Calculated maximum atomic spin moment and gap between filled and empty levels of point defects in crystals that contain hafnium

Calculations with LAK in VASP 6.6.1 gave the maximum atomic spin moment and gap between filled and empty levels of 9 point defects in crystals that contain hafnium, which are collected in this table. All crystals were taken in structures that had already been relaxed with PBE.

```
crystal,crystal structure,defect,max. spin moment of an atom (μB),gap between filled and empty levels (eV)
ZrHfO4,P-4m2,"N-doped, cell of 24 atoms",0.51,1.1
HfO2,P4_2/mnm,"N-doped, cell of 24 atoms",0.56,1.9
HfSn3O8,C2/m,12.5% N,0.65,2.1
ZrHf3O8,I-42m,"Hf vacancy (site 2 of 2), cell of 23 atoms",0.67,0.2
Zr2HfTiO8,I-42m,"Nb-doped, cell of 24 atoms",0.71,0.3
Hf2SiGeO8,I-4,"Ta-doped, cell of 24 atoms",0.75,1.3
Zr3HfO8,Amm2,"Nb-doped, cell of 24 atoms",0.78,0.5
Ba2HfTiO6,P4/mmm,"V-doped, cell of 40 atoms",1.02,0.0
ZrHfSi2O8,I-4m2,25% Fe,3.37,0.0
```

In most cases, a larger maximum atomic spin moment went with a smaller gap between filled and empty levels. HfSn3O8 with 12.5% N and N-doped ZrHfO4 went against this. With a maximum atomic spin moment of 0.65 μB, HfSn3O8 with 12.5% N exceeded N-doped ZrHfO4, at 0.51 μB, yet the gap between filled and empty levels of HfSn3O8 with 12.5% N was 2.1 eV and thus larger than the 1.1 eV of N-doped ZrHfO4. The values for Ta-doped Hf2SiGeO8 and the Hf vacancy in ZrHf3O8 did not follow the tendency either. The maximum atomic spin moment was 0.75 μB for Ta-doped Hf2SiGeO8 and 0.67 μB for the Hf vacancy in ZrHf3O8, so it was larger for Ta-doped Hf2SiGeO8, and yet the gap between filled and empty levels of Ta-doped Hf2SiGeO8, at 1.3 eV, was larger than the 0.2 eV of the Hf vacancy in ZrHf3O8.